# Longitudinal speed of sound, Young's modulus, transverse speed of sound and elastic constant C12 across a set of crystals that contain tin

In the following table, 9 crystals that contain tin are compared by their longitudinal speed of sound, Young's modulus, transverse speed of sound and elastic constant C12. These values come from calculations with SevenNet-0 in SevenNet.

<table>
<tr><th>crystal</th><th>longitudinal speed of sound (km/s)</th><th>Young's modulus (GPa)</th><th>transverse speed of sound (km/s)</th><th>C12 (GPa)</th></tr>
<tr><td>SnTe (rock salt)</td><td>3.6</td><td>67</td><td>2.06</td><td>11.1</td></tr>
<tr><td>Si5Sn3 (R3)</td><td>3.8</td><td>32</td><td>1.62</td><td>37.5</td></tr>
<tr><td>LiSn2BiO6 (R3)</td><td>5.0</td><td>136</td><td>2.74</td><td>81.5</td></tr>
<tr><td>Li2SnF6 (P-31m)</td><td>5.0</td><td>84</td><td>2.89</td><td>31.5</td></tr>
<tr><td>GaInSn2O6 (R3)</td><td>5.5</td><td>123</td><td>2.63</td><td>129.9</td></tr>
<tr><td>AlInGeSnO6 (R3)</td><td>5.5</td><td>114</td><td>2.66</td><td>118.8</td></tr>
<tr><td>MgZnGeSnO6 (R3)</td><td>6.1</td><td>144</td><td>3.09</td><td>128.7</td></tr>
<tr><td>SiGeSn2O8 (I-4m2)</td><td>7.2</td><td>204</td><td>3.72</td><td>71.7</td></tr>
<tr><td>SiSn3O8 (R-3)</td><td>7.3</td><td>272</td><td>3.94</td><td>166.7</td></tr>
</table>

Looking at the Young's modulus, the two ends of the range are SiSn3O8 with 272 GPa and Si5Sn3 with 32 GPa. As a rough trend, the Young's modulus is higher for crystals whose longitudinal speed of sound is higher.

AlInGeSnO6 and LiSn2BiO6 go against this tendency. AlInGeSnO6 has the higher longitudinal speed of sound of the two (5.5 km/s against 5.0 km/s), but its Young's modulus (114 GPa) is lower than that of LiSn2BiO6 (136 GPa). If the table is split, the 6 crystals that contain oxygen give a mean Young's modulus of 166 GPa, and the remaining crystals give 61 GPa.